The table below lists the mean nearest-neighbour distance, Drude plasma energy and basal-plane phonon-limited resistivity at 300 K of 7 crystals of two elements. All values were calculated with PBEsol in the unnamed plane-wave code.

```
crystal  structure  mean nearest-neighbour distance (Å)  Drude plasma energy (eV)  basal-plane phonon-limited resistivity at 300 K (μΩ cm)
AlCu3       P4/mmm                                2.550                      8.78                                                     4.04
Al4Cu       I4/mmm                                2.680                      9.28                                                     4.24
AgRh3       P4/mmm                                2.653                      6.44                                                     6.57
TaN          P-62m                                2.076                      3.27                                                    10.63
Ru5Mo        P-6m2                                2.644                      7.24                                                    11.57
V2Ga        I4/mmm                                2.552                      3.90                                                    20.64
Sc2N      I4_1/amd                                2.203                      2.80                                                    87.09
```

The mean nearest-neighbour distance and the Drude plasma energy mostly rise together in this table. AgRh3 and AlCu3 form an exception. The mean nearest-neighbour distance of AgRh3 (2.653 Å) is larger than that of AlCu3 (2.550 Å). Even so, the Drude plasma energy of AgRh3 (6.44 eV) is lower than that of AlCu3 (8.78 eV). The mean nearest-neighbour distance hardly separates AlCu3 (2.550 Å) from V2Ga (2.552 Å). The Drude plasma energy does, with 8.78 eV against 3.90 eV.